### Minimum direct gaps across crystals of two elements

Below are calculated values of the minimum direct gaps for 13 crystals of two elements. The method throughout was WC, run in FLEUR MaX-R8.1. These runs used structures relaxed previously with PBEsol. The mean atomic mass is not a calculated result. It follows directly from the formula.

| crystal | structure | minimum direct gap (eV) | mean atomic mass (u) |
|---|---|---|---|
| CsI | rock salt | 4.00 | 130 |
| Cs2O | rutile | 0.70 | 94 |
| RuSe2 | Pnnm | 1.10 | 86 |
| OsP2 | Pnnm | 1.12 | 84 |
| PbF2 | fluorite | 4.47 | 82 |
| ZnSe | P6_222 | 0.61 | 72 |
| IrF3 | R-3c | 1.26 | 62 |
| RuS2 | Pa-3 | 0.77 | 55 |
| SnF2 | rutile | 2.66 | 52 |
| SiGe | R-3m | 0.41 | 50 |
| SnO2 | Pbcn | 1.21 | 50 |
| CdF2 | P3_121 | 2.14 | 50 |
| Ga2O3 | R3m | 1.92 | 37 |

Minimum direct gap runs from 0.41 eV for SiGe up to 4.47 eV for PbF2. Sorting by minimum direct gap does not bring the mean atomic mass into any recognisable order here. The 4 crystals that contain fluorine have a mean minimum direct gap of 2.63 eV, against 1.32 eV for the others.